Crystals of two elements: density and mean nearest-neighbour distance

The table holds calculated density and mean nearest-neighbour distance for 13 crystals of two elements. All runs used PET-OMAD-S in UPET 0.3.1.

| crystal | density (g/cm³) | mean nearest-neighbour distance (Å) |
|---|---|---|
| AlIn (rock salt) | 5.0 | 2.86 |
| In2Bi (P6_3/mmc) | 8.7 | 3.18 |
| V8Au (I4/mmm) | 8.3 | 2.52 |
| BiSb (NiAs type) | 8.7 | 3.17 |
| Sn2Pb (antifluorite) | 7.5 | 3.17 |
| La2Se3 (P-3m1) | 5.8 | 2.98 |
| AlAu (CsCl type) | 11.6 | 2.75 |
| Al2Ga (I4/mmm) | 4.2 | 2.83 |
| PtGe (I-4m2) | 13.3 | 2.55 |
| Hf3N4 (I-43d) | 9.3 | 2.04 |
| PbS (P6_3/mmc) | 6.3 | 2.86 |
| PbTe (P6_3/mmc) | 6.7 | 3.15 |
| Al3Ga2 (Immm) | 4.4 | 2.81 |

I find the highest density for PtGe (13.3 g/cm³) and the lowest for Al2Ga (4.2 g/cm³). Sorting by mean nearest-neighbour distance does not bring the density into any recognisable order. I note that V8Au and PtGe are close in mean nearest-neighbour distance, 2.52 Å versus 2.55 Å, yet far apart in density, 8.3 g/cm³ versus 13.3 g/cm³.